### Calculated density, minimum optical phonon frequency and formation energy of crystals of space group P4mm

This table contains 9 crystals of space group P4mm. Their density, minimum optical phonon frequency and formation energy were computed in SevenNet 0.13.0 with SevenNet-0. The mean atomic mass in the table is not a result of the calculations but follows from the formula.

| crystal | mean atomic mass (u) | density (g/cm³) | min. optical phonon at Γ (cm⁻¹) | formation energy (eV/atom) |
|---|---|---|---|---|
| LaAg2BiSe2O2 | 94 | 7.759 | 15.20 | -1.334 |
| HfTiTaCo9 | 78 | 10.659 | 73.11 | -0.263 |
| BaZrSnPbO6 | 65 | 7.280 | -63.84 | -2.340 |
| BaZrRuPbO6 | 63 | 7.339 | -33.47 | -2.103 |
| Mn3Fe3Ni2 | 56 | 8.624 | 105.47 | 0.031 |
| BaSrZrNbO6 | 51 | 5.752 | 32.23 | -3.004 |
| Y3Sc2GaN6 | 43 | 5.412 | -193.43 | -1.469 |
| HfSi3CN3 | 40 | 6.892 | -432.69 | -0.401 |
| Li2Be2GeS | 23 | 2.864 | -216.58 | -0.444 |

The lowest minimum optical phonon frequency was calculated for HfSi3CN3 and the highest for Mn3Fe3Ni2, with values of -432.69 cm⁻¹ and 105.47 cm⁻¹ respectively. Where the density is higher, the minimum optical phonon frequency is mostly higher too. Against the trend, a higher density is found for BaZrSnPbO6 than for BaSrZrNbO6 (7.280 g/cm³ and 5.752 g/cm³), whereas the minimum optical phonon frequency of BaZrSnPbO6 is lower: -63.84 cm⁻¹, compared with 32.23 cm⁻¹. A further exception is found for HfSi3CN3 and Y3Sc2GaN6: the density of HfSi3CN3 is higher (6.892 g/cm³ against 5.412 g/cm³), yet its minimum optical phonon frequency is lower (-432.69 cm⁻¹ against -193.43 cm⁻¹). Imaginary phonon frequencies are reported as negative values in the table below. Any structure for which such a value is found is not stable in the given form.